**Defect formation energy and maximum shift of a host atom of germanium interstitials**

The following table brings together 13 germanium interstitials, with defect formation energy and maximum shift of a host atom for each, as calculated with PET-OMat-S in the program UPET 0.3.1.

```
crystal,crystal structure,defect,defect formation energy (eV),max. shift of a host atom (Å)
Ge3N4,I-43d,"Ge interstitial, cell of 29 atoms",7.395,1.128
Mg2TiGeO6,R3,"Ge interstitial, cell of 41 atoms",5.117,0.663
Si3Ge3N8,P31c,"Ge interstitial, cell of 29 atoms",4.409,0.274
Si5Ge,I-4m2,"Ge interstitial, cell of 31 atoms",3.653,0.128
Si11Ge5,Pm,"Ge interstitial, cell of 33 atoms",3.537,0.177
Si2Ge,Pm,"Ge interstitial, cell of 25 atoms",3.465,1.346
Si5Ge7,Cm,"Ge interstitial, cell of 37 atoms",3.413,0.181
Si3Ge5,R3m,"Ge interstitial, cell of 33 atoms",3.400,1.474
SiGe,Cc,"Ge interstitial, cell of 37 atoms",2.881,0.133
SiGe5,R3,"Ge interstitial, cell of 25 atoms",2.786,0.115
Si6Ge7Sn,R3m,"Ge interstitial, cell of 43 atoms",2.469,1.708
GeAs,I4mm,"Ge interstitial, cell of 33 atoms",1.772,0.634
Si2GeC,Pmm2,"Ge interstitial, cell of 33 atoms",1.348,2.996
```

Of all the crystals listed, the Ge interstitial in Ge3N4 has the highest defect formation energy, namely 7.395 eV, and the Ge interstitial in Si2GeC the lowest, namely 1.348 eV. No consistent relation between the defect formation energy and the maximum shift of a host atom emerges from these values. The 10 crystals in the table that contain silicon have a mean defect formation energy of 3.136 eV, compared with 4.761 eV for the rest. All defects are taken as neutral, with energies given for atoms exchanged with the pure elements.